Below are maximum gap near the Fermi level and change in volume per atom for 16 point defects in crystals that contain lead. All values come from PBE calculations run in Quantum ESPRESSO 7.5.

| crystal | crystal structure | defect | max. gap near the Fermi level (eV) | change in volume (%) |
|---|---|---|---|---|
| ZrTiPb2O6 | P4mm | 16.7% P | 0.8 | 19.1 |
| TiSnPb2O6 | I4mm | 16.7% F | 1.4 | 9.3 |
| Ca3PbF8 | Cmmm | S-doped, cell of 24 atoms | 3.5 | 6.6 |
| SrTi2PbO6 | Pmm2 | 16.7% N | 0.8 | 2.4 |
| BaZr2PbO6 | Pmm2 | 16.7% F | 2.0 | 1.8 |
| Ba2PbO4 | I4/mmm | 5% F | 1.1 | 1.6 |
| Si2PbC3 | Imm2 | Ga-doped, cell of 30 atoms | 0.7 | 1.4 |
| Li2MgPbP2O8 | P-3 | 4.17% N | 3.1 | 1.0 |
| Pb3TeSe2 | C2/m | Bi-doped, cell of 30 atoms | 0.3 | 0.8 |
| PbTiO3 | P4mm | 10% Al | 2.3 | 0.4 |
| PbS | rock salt | Sb-doped, cell of 32 atoms | 0.6 | 0.1 |
| PbClF | P4/nmm | 12.5% In, −1.5% biaxial strain in the (001) plane | 1.5 | -0.4 |
| Pb8Te7Se | C2/m | 12.5% Sb | 0.5 | -1.0 |
| ZrTi2Pb3O9 | P4mm | Sb-doped, cell of 30 atoms | 2.0 | -1.1 |
| SnPb2O4 | P4_2/mbc | Al-doped, cell of 28 atoms | 2.2 | -4.0 |
| CsPbI3 | I4/mcm | 16.7% S | 1.1 | -8.4 |

Compared crystal by crystal, change in volume per atom and maximum gap near the Fermi level follow no recognizable pattern. No crystal in the table exceeds the maximum gap near the Fermi level of S-doped Ca3PbF8, 3.5 eV, and none falls below that of Bi-doped Pb3TeSe2, 0.3 eV.